Listed here are the change in volume per atom and distance to the site's neighbours of 14 bismuth-doped crystals, as obtained from rev-vdW-DF2 calculations run in Quantum ESPRESSO.

\begin{tabular}{lrrrr}
\hline
crystal & crystal structure & defect & change in volume (\%) & mean distance to neighbours (Å) \\
\hline
NbSe2 & P-6m2 & Bi-doped, cell of 36 atoms & 0.53 & 3.09 \\
GeSb4Te7 & P-3m1 & Bi-doped, cell of 36 atoms & -0.50 & 3.08 \\
TiMoTe2Se2 & P3m1 & Bi-doped, cell of 24 atoms & 1.21 & 2.92 \\
WMoTeSe3 & P3m1 & Bi-doped, cell of 24 atoms & 4.22 & 2.92 \\
TiMo3Te5Se3 & P3m1 & Bi-doped, cell of 36 atoms & 1.24 & 2.90 \\
NbWMo2Se8 & P-6m2 & Bi-doped, cell of 36 atoms & 1.32 & 2.89 \\
Mo2Te3Se & P3m1 & Bi-doped, cell of 24 atoms & -0.25 & 2.88 \\
WMoTe3Se & P3m1 & Bi-doped, cell of 24 atoms & -0.15 & 2.88 \\
ZnSiAsP & R3m & Bi-doped, cell of 28 atoms & 4.08 & 2.75 \\
Ga2TeSe & P6\_3mc & Bi-doped, +0.8\% biaxial strain in the (0001) plane, cell of 32 atoms & -0.33 & 2.72 \\
TiS2 & CdI2 type & Bi-doped, +1\% biaxial strain in the (0001) plane, cell of 27 atoms & 1.64 & 2.66 \\
TaW3S8 & Pmm2 & Bi-doped, cell of 24 atoms & 5.28 & 2.65 \\
SnO & P4/nmm & Bi-doped, cell of 32 atoms & -2.01 & 2.26 \\
GeSiC2 & Amm2 & Bi-doped, cell of 32 atoms & -0.92 & 2.06 \\
\hline
\end{tabular}

The change in volume per atom ranges from -2.01 % for Bi-doped SnO to 5.28 % for Bi-doped TaW3S8. Sorting the crystals by distance to the site's neighbours does not bring the change in volume per atom into any recognisable order. With a distance to the site's neighbours of 2.92 Å for Bi-doped WMoTeSe3 and 2.88 Å for Bi-doped Mo2Te3Se, the two are almost equal in distance to the site's neighbours. Their change in volume per atom, however, differs clearly: 4.22 % against -0.25 %.